The table below covers 14 crystals of space group C2/m. For each one it gives the volume per atom, bulk modulus and shear modulus as I computed them with MACE-MPA-0 in MACE 0.3.16.

| crystal | volume per atom (Å³) | bulk modulus (GPa) | shear modulus (GPa) |
|---|---|---|---|
| Hf4VCr2N7 | 10.543 | 220.9 | 99.8 |
| Ge2N2O | 10.704 | 168.1 | 99.9 |
| TiNb3O8 | 11.899 | 212.6 | 71.5 |
| Al3Ni2Cu2 | 12.487 | 133.6 | 49.5 |
| ScAlBi2O6 | 13.043 | 110.6 | 71.8 |
| Al5Cu3Ru2 | 13.327 | 156.0 | 66.9 |
| CoIr2Ru | 13.606 | 325.1 | 191.7 |
| Fe3Pt2 | 13.795 | 179.7 | 56.1 |
| Sr4CuAgO8 | 14.330 | 100.2 | 48.0 |
| NbMnGe4 | 15.889 | 91.4 | 58.4 |
| Cd2Ni3Sn2 | 18.205 | 82.2 | 28.6 |
| Zr2HfVS8 | 22.378 | 40.1 | 21.3 |
| GaIn2Te3 | 29.369 | 37.4 | 17.1 |
| SnPb4Te5 | 34.882 | 38.0 | 20.4 |

I get the largest volume per atom for SnPb4Te5, 34.882 Å³, and the smallest volume per atom for Hf4VCr2N7, 10.543 Å³. Crystals with a higher bulk modulus mostly have a smaller volume per atom, though not in every case. I'd point to CoIr2Ru and Ge2N2O as one exception. The bulk modulus is 325.1 GPa for CoIr2Ru and 168.1 GPa for Ge2N2O, while the volume per atom is 13.606 Å³ for CoIr2Ru and 10.704 Å³ for Ge2N2O, so the volume per atom of CoIr2Ru is larger despite its higher bulk modulus.